Here we present density of states near the Fermi level, density, formation energy and mean nearest-neighbour distance for 8 crystals of the CsCl type, all calculated with r2SCAN in VASP 6.6.1.

| crystal | DOS within 0.2 eV of the Fermi level (states/eV per atom) | density (g/cm³) | formation energy (eV/atom) | mean nearest-neighbour distance (Å) |
|---|---|---|---|---|
| GeSb | 0.5 | 7.1 | 0.4752 | 3.09 |
| NaPb | 0.4 | 7.0 | -0.2130 | 3.28 |
| ThPb | 1.7 | 12.0 | -0.2846 | 3.41 |
| TiIn | 0.9 | 7.0 | -0.1034 | 2.93 |
| NiMo | 1.4 | 9.8 | 0.3398 | 2.58 |
| VRh | 1.1 | 9.1 | -0.3012 | 2.63 |
| GaFe | 1.0 | 8.2 | 0.0918 | 2.54 |
| SnPb | 0.6 | 9.3 | 0.1553 | 3.35 |

In this set, the mean nearest-neighbour distance spans 2.54 Å (GaFe) to 3.41 Å (ThPb). The mean nearest-neighbour distance does not follow the density of states near the Fermi level in any obvious way here.